Below are 10 point defects in crystals that contain gallium. For each one the table gives the distance to the site's neighbours and density of states near the Fermi level, as calculated with LDA in VASP.

```
crystal	crystal structure	defect	mean distance to neighbours (Å)	DOS within 0.4 eV of the Fermi level (states/eV per atom)
Ga2InSbAs2	P3m1	25% Te	2.83	0.26
GaInSb2	R3m	25% Sn	2.83	0.18
GaInBi2	R3m	12.5% Se	2.71	0.22
GaInSbAs	P3m1	11.1% Se	2.66	0.15
Ga3SbAsP	P3m1	Hg-doped, cell of 24 atoms	2.64	0.10
GaIn5As3N3	P31m	6.67% Ge	2.47	0.21
Ga3As2N	P3m1	Se-doped, cell of 24 atoms	2.46	0.10
Ga3Sb2As	P3m1	Ge-doped, +3% biaxial strain in the (0001) plane, cell of 24 atoms	2.45	0.15
Ga4AsN3	P3m1	Ge-doped, cell of 32 atoms	2.33	0.10
Al4GaCuO8	F-43m	Ge-doped, cell of 28 atoms	2.01	0.07
```

- The distance to the site's neighbours of GaIn5As3N3 with 6.67% Ge is 2.47 Å, almost the same as the 2.46 Å of Se-doped Ga3As2N. Their density of states near the Fermi level values are clearly apart, though, at 0.21 states/eV per atom and 0.10 states/eV per atom.
- Crystals with a larger distance to the site's neighbours tend to have a higher density of states near the Fermi level as well, though there are exceptions.
- Exceptions exist. Take Hg-doped Ga3SbAsP: its distance to the site's neighbours, 2.64 Å, is larger than that of Ge-doped Ga3Sb2As, 2.45 Å. Yet its density of states near the Fermi level, 0.10 states/eV per atom, is lower than that of Ge-doped Ga3Sb2As, 0.15 states/eV per atom.
- A mean distance to the site's neighbours of 2.70 Å applies to the 5 crystals that contain indium, against 2.38 Å for all other entries.